Calculations with LAK in VASP gave the band gap and density of the 11 crystals that contain aluminium in this table. The mean atomic mass needs no calculation of the crystal. The formula gives it.

\begin{tabular}{lrrr}
\hline
crystal & mean atomic mass (u) & band gap (eV) & density (g/cm³) \\
\hline
LiAlSi (half-Heusler) & 20.7 & 0.7 & 1.99 \\
ZnAl3 (Cu3Au type) & 36.6 & 0.0 & 3.83 \\
AlIn3As4 (P-43m) & 83.9 & 0.8 & 4.93 \\
YAlO3 (R-3c) & 32.8 & 5.7 & 5.30 \\
Ga3AlN4 (P-43m) & 36.5 & 3.0 & 5.31 \\
Sc2AlBiO6 (R3) & 42.2 & 3.3 & 5.91 \\
Al4Ni3Rh (Im-3m) & 48.4 & 0.0 & 6.40 \\
Al4Ru3Os (Im-3m) & 75.2 & 0.0 & 9.15 \\
Al2RuOs (P4/mmm) & 86.3 & 0.0 & 10.52 \\
AlOs (CsCl type) & 108.6 & 0.0 & 13.24 \\
AlAgPt2W12 (P2/m) & 170.7 & 0.0 & 17.80 \\
\hline
\end{tabular}

The highest density belongs to AlAgPt2W12, at 17.80 g/cm³, and the lowest density to LiAlSi, at 1.99 g/cm³. As a tendency, the density is higher where the mean atomic mass is higher. The tendency does not hold for AlIn3As4 against Sc2AlBiO6. With a mean atomic mass of 83.9 u against 42.2 u, AlIn3As4 still has a density of 4.93 g/cm³, which is lower than the 5.91 g/cm³ of Sc2AlBiO6. The lower density of AlIn3As4 comes from the room its atoms take up: volume per atom 28.24 Å³, compared with 11.86 Å³ for Sc2AlBiO6. This outweighs their greater mass. Compare ZnAl3 with YAlO3 as well. The mean atomic mass of ZnAl3 is higher (36.6 u versus 32.8 u), while its density is lower (3.83 g/cm³ versus 5.30 g/cm³), which is another exception. Why is ZnAl3 less dense than YAlO3 despite its heavier atoms? Each atom takes up more room, 15.85 Å³ against 10.28 Å³, and density is mean atomic mass divided by volume per atom. Split the table: 3 crystals contain osmium, with a mean density of 10.97 g/cm³. The others average 6.43 g/cm³.